Calculated surface energy and mean nearest-neighbour distance for 8 films with (001) faces (r2SCAN, the unnamed code).

| crystal | crystal structure | film | surface energy (J/m²) | mean nearest-neighbour distance (Å) |
|---|---|---|---|---|
| SiO2(001) | rutile | 12.1 Å | 2.92 | 1.7166 |
| CoB(001) | Pnma | 7.8 Å | 3.34 | 1.8950 |
| TaInO4(001) | P2/c | 7.8 Å | 1.58 | 1.9310 |
| CsSeO4(001) | I4_1/amd | 3.6 Å | 0.14 | 1.9383 |
| Sr3SiO(001) | Pnma | 14.1 Å | 0.64 | 2.6446 |
| AlAu2(001) | I4/mmm | 17.4 Å | 1.37 | 2.7267 |
| AuSn4(001) | Ccce | 9.8 Å | 0.43 | 2.7850 |
| LaAs(001) | rock salt | 15.3 Å | 0.63 | 3.0508 |

In crystals whose surface energy is higher, the mean nearest-neighbour distance is mostly smaller. AlAu2(001) goes against this: its surface energy is higher than that of CsSeO4(001) (1.37 J/m² against 0.14 J/m²), yet its mean nearest-neighbour distance of 2.7267 Å is larger than the 1.9383 Å of CsSeO4(001).